Given: the band gaps of 16 crystals that contain sodium, as calculated with BLYP in Quantum ESPRESSO. The geometries come from an earlier relaxation with another method, PBEsol. The mean atomic mass needs no calculation of the crystal. The formula gives it.

| crystal | band gap (eV) | mean atomic mass (u) |
|---|---|---|
| NaTaSe3 (R3c) | 0.7 | 88.2 |
| NaBiS2 (R-3m) | 1.6 | 74.0 |
| NaBiF6 (R-3) | 3.1 | 43.2 |
| NaBiS2 (I4_1/amd) | 0.9 | 74.0 |
| Na4LiF5 (R-3m) | 6.6 | 19.4 |
| NaCuICl (P4/mmm) | 0.0 | 62.2 |
| NaTaO3 (R3c) | 2.8 | 50.4 |
| NaInICl (P4/mmm) | 1.1 | 75.0 |
| NaAsF6 (R-3) | 5.3 | 26.5 |
| NaLiNb2O6 (R3) | 4.1 | 31.2 |
| CsNaICl (P4/mmm) | 3.4 | 79.6 |
| NaAgICl (P4/mmm) | 0.2 | 73.3 |
| NaPF6 (R-3) | 7.4 | 21.0 |
| NaMo6Se8 (R-3) | 0.0 | 82.0 |
| NaNbO3 (R-3) | 4.2 | 32.8 |
| NaBiS2 (P4/mmm) | 0.0 | 74.0 |

- Where the mean atomic mass is higher, the band gap tends to be smaller.
- The tendency does not hold for CsNaICl against NaCuICl. With a mean atomic mass of 79.6 u against 62.2 u, CsNaICl still has a band gap of 3.4 eV, which is larger than the 0.0 eV of NaCuICl.
- For the 4 crystals that contain fluorine, the mean band gap is 5.6 eV. For the rest it is 1.6 eV.